Here are the lattice parameter a, formation energy and band gap I calculated for 8 crystals of space group I-4m2 that contain selenium, using PBEsol as implemented in SIESTA 5.4.2.

```
crystal	a (Å)	formation energy (eV/atom)	band gap (eV)
Zn5SeS4	3.8497	-0.769	2.0
Cd5SeS4	4.1696	-0.637	1.0
GeBi2Se4	5.8177	-0.229	0.0
SnPb4Se5	5.4668	-0.328	0.0
GeBiSbSe4	5.7859	-0.210	0.0
CdHg4Se5	4.3785	-0.286	0.0
Hg7Se2S5	4.2315	-0.297	0.0
Hg5SeS4	4.2157	-0.302	0.0
```

The formation energy and the lattice parameter a broadly go together here, so that a higher formation energy usually comes with a larger lattice parameter a. Not every pair fits, though. Hg7Se2S5 has a formation energy of -0.297 eV/atom and SnPb4Se5 one of -0.328 eV/atom, so Hg7Se2S5 is the one with the higher formation energy, and still its lattice parameter a of 4.2315 Å is smaller than the 5.4668 Å of SnPb4Se5. The mean lattice parameter a is 4.1166 Å for the 4 crystals that contain sulfur and 5.3622 Å for all the others. The largest lattice parameter a belongs to GeBi2Se4 and the smallest lattice parameter a belongs to Zn5SeS4, with values of 5.8177 Å and 3.8497 Å. Band gaps calculated with PBEsol are usually smaller than the measured ones.